For 14 crystals that contain gallium, the table gives the elastic constant C33 and formation energy calculated with MACE-MPA-0 in MACE. No calculation is involved in the mean atomic mass, which is taken from the formula.

```
crystal        structure  C33 (GPa)  formation energy (eV/atom)  mean atomic mass (u)
MgAl3GaCdO8          R3m     326.36                       −2.63                 29.67
Zn2AlGa3O8          R-3m     303.70                       −2.14                 35.35
MgScGa3CdO8          R3m     275.32                       −2.29                 37.06
AlGa3Cu4O8         P-3m1     420.39                       −1.64                 38.65
Sc2AlGa3P5N         P31m      79.75                       −0.52                 41.24
AlGaAg2O4           R-3m     438.12                       −1.73                 47.06
Cr3Ga2Fe3C2        P-4m2     306.44                       −0.06                 48.70
TiGaP              P-62m     198.98                       −0.55                 49.52
Sr2GaAgO4         P4/mmm     156.72                       −2.11                 52.10
Al2Ga3InAs3N3       P31m     155.84                       −0.37                 53.73
GaFe6Ge2           P-62m     197.53                       −0.05                 61.12
GaIn3As4            P3m1     108.79                       −0.26                 89.23
Al3GaIn3Sb7          R3m      87.53                       −0.13                 96.25
Ga2BiAs             P3m1      78.61                       −0.10                105.84
```

- The table shows a tendency for a higher elastic constant C33 to go along with a lower mean atomic mass.
- GaFe6Ge2 and Sc2AlGa3P5N go against this tendency. The elastic constant C33 of GaFe6Ge2 is higher (197.53 GPa against 79.75 GPa), but its mean atomic mass is higher (61.12 u against 41.24 u).
- The comparison of AlGaAg2O4 with Zn2AlGa3O8 gives one more exception. Here AlGaAg2O4 shows the higher elastic constant C33, 438.12 GPa against 303.70 GPa, whereas its mean atomic mass of 47.06 u is higher than the value of 35.35 u for Zn2AlGa3O8.
- With almost equal elastic constant C33 (79.75 GPa for Sc2AlGa3P5N, 78.61 GPa for Ga2BiAs), the two still differ clearly in mean atomic mass: 41.24 u and 105.84 u.
- Averaged over the 6 crystals that contain oxygen, the elastic constant C33 is 320.10 GPa. For the rest it is 151.68 GPa.
- The highest elastic constant C33 in the table belongs to AlGaAg2O4 (438.12 GPa), the lowest to Ga2BiAs (78.61 GPa).